**Outward shift of the neighbours and maximum shift of a host atom in point defects in crystals that contain cadmium, computed values**

The table lists outward shift of the neighbours and maximum shift of a host atom for 17 point defects in crystals that contain cadmium, all calculated at the Stillinger-Weber level with LAMMPS.

```
crystal      crystal structure                                                       defect  mean outward shift of neighbours (Å)  max. shift of a host atom (Å)
Zn5Cd5Te8S2                 Cm                   Zn vacancy (site 5 of 5), cell of 39 atoms                                −0.389                          0.481
ZnCd3Se4                 P-43m                          Zn-on-Cd antisite, cell of 32 atoms                                −0.112                          0.112
HgCdSe2                  P-4m2                          Hg-on-Cd antisite, cell of 32 atoms                                 0.010                          0.010
Cd4Se3S                     Cm                           Se-on-S antisite, cell of 32 atoms                                 0.054                          0.064
HgCdTe2                    R3m  Hg-on-Te antisite (next to 1 Cd and 3 Hg), cell of 28 atoms                                 0.119                          0.131
Zn5CdTe3S3                P3m1             Te-on-S antisite (site 3 of 3), cell of 36 atoms                                 0.208                          0.230
ZnCdHgTe3                 P3m1                          Hg-on-Zn antisite, cell of 24 atoms                                 0.105                          0.132
ZnCd3Se2S2                P3m1   S-on-Se antisite (next to 3 Cd and 1 Zn), cell of 32 atoms                                −0.057                          0.084
ZnCd3Te3Se                 R3m                          Cd-on-Zn antisite, cell of 32 atoms                                 0.107                          0.125
ZnCd5Se4S2                P3m1             Se-on-S antisite (site 1 of 2), cell of 36 atoms                                 0.059                          0.063
Cd4SeS3                   P3m1                   Cd vacancy (site 2 of 4), cell of 31 atoms                                −0.045                          0.065
CdHg2Te2Se                P3m1                          Te-on-Se antisite, cell of 24 atoms                                 0.113                          0.146
Cd5HgS6                     Pm                   Cd vacancy (site 3 of 5), cell of 23 atoms                                −0.001                          0.007
ZnCdTeSe                   R3m                          Cd-on-Zn antisite, cell of 28 atoms                                 0.110                          0.116
ZnCdSe2                  P-4m2                                 Cd vacancy, cell of 31 atoms                                −0.493                          0.494
ZnCd3S4                     Cm                          Cd-on-Zn antisite, cell of 32 atoms                                 0.118                          0.124
Zn2CdS3                     R3                   Zn vacancy (site 2 of 2), cell of 23 atoms                                −0.325                          0.406
```

Plotted against each other, outward shift of the neighbours and maximum shift of a host atom show no clear pattern for these crystals. Between the Cd vacancy in ZnCdSe2 (−0.493 Å) and the Te-on-S antisite in Zn5CdTe3S3 (0.208 Å) lies the whole spread of outward shift of the neighbours in this table.